**A table of oxygen vacancies in crystals that contain oxygen with their defect formation energy and density of states near the Fermi level**

The following table collects the defect formation energy and density of states near the Fermi level for 14 oxygen vacancies in crystals that contain oxygen. Every entry comes from a calculation with PBE in SIESTA.

```
crystal     crystal structure                                               defect  defect formation energy (eV)  DOS within 0.4 eV of the Fermi level (states/eV per atom)
Ba2LaCu3O7               Pmmm            O vacancy (site 4 of 4), cell of 25 atoms                         1.972                                                       0.30
MnNi6O8                 Fm-3m            O vacancy (6-fold site), cell of 29 atoms                         2.123                                                       0.55
IrO2                 P4_2/mnm                          O vacancy, cell of 23 atoms                         2.240                                                       0.50
CaCu2O3                  Pmmn            O vacancy (4-fold site), cell of 23 atoms                         2.685                                                       0.33
BaSrRu2O6                Imm2            O vacancy (site 1 of 3), cell of 29 atoms                         3.394                                                       0.58
Ir3RuO8                  Cmmm            O vacancy (site 1 of 3), cell of 23 atoms                         3.401                                                       0.49
Ir2RuWO8                 Pmmm  O vacancy (next to 2 Ir and 1 Ru), cell of 23 atoms                         3.487                                                       0.50
TiIrO4                   Cmmm  O vacancy (next to 1 Ir and 2 Ti), cell of 23 atoms                         3.545                                                       0.43
TiIr3O8                  P2/m            O vacancy (site 2 of 4), cell of 23 atoms                         3.600                                                       0.44
TiRuO4                P-42_1m  O vacancy (next to 2 Ru and 1 Ti), cell of 23 atoms                         3.705                                                       0.50
ReWO6                  P4/mmm            O vacancy (next to 2 W), cell of 31 atoms                         4.001                                                       0.26
Sr2TiRuO6                I4/m            O vacancy (site 2 of 2), cell of 29 atoms                         4.141                                                       0.54
Re2PbO6                  R-3m            O vacancy (site 2 of 3), cell of 26 atoms                         5.166                                                       0.46
LuVFeO4                   R3m   O vacancy (next to 3 Lu and 1 V), cell of 27 atoms                         6.190                                                       0.71
```

Of all the crystals listed, the O vacancy in LuVFeO4 has the highest density of states near the Fermi level, 0.71 states/eV per atom, while the O vacancy in ReWO6 has the lowest, 0.26 states/eV per atom. In this set of crystals, knowing the density of states near the Fermi level tells us little about the defect formation energy. The O vacancy in MnNi6O8 and the O vacancy in Sr2TiRuO6 have almost equal density of states near the Fermi level, 0.55 states/eV per atom and 0.54 states/eV per atom. Their defect formation energy, however, is quite different, 2.123 eV for the O vacancy in MnNi6O8 and 4.141 eV for the O vacancy in Sr2TiRuO6. We treat the defects as neutral and take the energies for atoms exchanged with the pure elements.